The table below gives calculated values of the volume per atom and formation energy for 7 crystals of space group I4/mcm. All calculations used PBE+U as implemented in VASP.

| crystal | volume per atom (Å³) | formation energy (eV/atom) |
|---|---|---|
| CaTb2FeO5 | 13.35 | −3.09 |
| GdNi9Ge4 | 13.19 | −0.39 |
| Ba3MnO5 | 17.74 | −2.66 |
| BaSr2MnO5 | 15.91 | −2.71 |
| EuLu2ZnO5 | 12.74 | −3.27 |
| Rb4MnCuF8 | 18.43 | −2.77 |
| Ca3NiO4F | 12.65 | −2.74 |

Among the crystals listed, the largest volume per atom is found for Rb4MnCuF8, at 18.43 Å³, while Ca3NiO4F has the smallest, at 12.65 Å³. Within this set, the volume per atom shows no evident dependence on the formation energy.